# Band gap and mean nearest-neighbour distance for a set of films that contain gallium

This section reports band gap and mean nearest-neighbour distance of 17 films that contain gallium, computed with r2SCAN in VASP 6.6.1.

```
crystal            crystal structure    film  band gap (eV)  mean nearest-neighbour distance (Å)
AlGa4As5(010)                     Cm   6.0 Å          0.546                                 2.44
YAl2GaN4(010)                   C2/m   6.1 Å          1.427                                 1.90
GaInN2(11-20)                   R-3m   4.7 Å          0.000                                 2.14
GaInSbP(11-20)                  P3m1   6.3 Å          0.504                                 2.49
GaNiIrBi(100)                 Pmn2_1   5.9 Å          0.000                                 2.50
AlGa4As4P(100)                  Imm2   6.0 Å          0.590                                 2.40
GaSb(100)                      I-4m2  10.9 Å          0.000                                 2.88
Ga2In3As5(11-20)                 R3m   8.4 Å          1.298                                 2.51
AlGa2Sb3(100)                  I-4m2   6.6 Å          0.285                                 2.66
GaAu(100)                       Pnma   6.1 Å          0.000                                 2.60
GaAgO2(11-20)                   R-3m   7.5 Å          1.076                                 1.95
Al3Ga2Sb4P(11-20)                R3m   6.4 Å          0.360                                 2.56
ZrGa2(010)                      Cmmm  19.2 Å          0.000                                 2.78
Al2GaInN4(010)                    Cm   4.8 Å          1.425                                 1.87
GaCuS2(110)                    I-42d   3.8 Å          2.624                                 2.21
Ga6As5P(010)                      Cm   6.0 Å          0.565                                 2.41
AlGaSbAs(11-20)                  R3m   8.3 Å          1.126                                 2.49
```

The band gap and the mean nearest-neighbour distance broadly move in opposite directions: a larger band gap usually comes with a smaller mean nearest-neighbour distance. A counterexample is Ga2In3As5(11-20) against GaInN2(11-20): its band gap is larger (1.298 eV against 0.000 eV), but its mean nearest-neighbour distance of 2.51 Å is larger than the 2.14 Å of GaInN2(11-20). Of the crystals listed, GaSb(100) has the largest mean nearest-neighbour distance, at 2.88 Å, and Al2GaInN4(010) the smallest, at 1.87 Å.